So we have 7 point defects in crystals that contain silver. For each, the table shows the maximum atomic spin moment and density of states near the Fermi level, calculated with PBEsol. The code was GPAW.

| crystal | crystal structure | defect | max. spin moment of an atom (μB) | DOS within 0.4 eV of the Fermi level (states/eV per atom) |
|---|---|---|---|---|
| Cu2AgPt | Pmm2 | 25% Mn | 3.58 | 0.400 |
| Fe2Co3Ag3 | P4mm | 25% Ni | 2.83 | 0.846 |
| MnAg2SiO4 | P-3m1 | 12.5% Pb, +3% biaxial strain in the (0001) plane | 2.54 | 0.227 |
| FeAgO2 | R-3m | 25% Mn | 2.40 | 0.536 |
| CoCu2Ag | Pmm2 | 25% Li | 1.51 | 0.798 |
| TiAl4Ag2Mo | P4/mmm | Ta-doped, cell of 32 atoms | 0.77 | 0.674 |
| Al2CoAg | P4/mmm | Al vacancy, cell of 31 atoms | 0.39 | 0.418 |

The density of states near the Fermi level runs from 0.227 states/eV per atom for MnAg2SiO4 with 12.5% Pb up to 0.846 states/eV per atom for Fe2Co3Ag3 with 25% Ni. In this set of crystals, the maximum atomic spin moment and the density of states near the Fermi level don't show a clear connection. Split the table. The 3 crystals that contain cobalt have a mean density of states near the Fermi level of 0.687 states/eV per atom. The others have 0.459 states/eV per atom.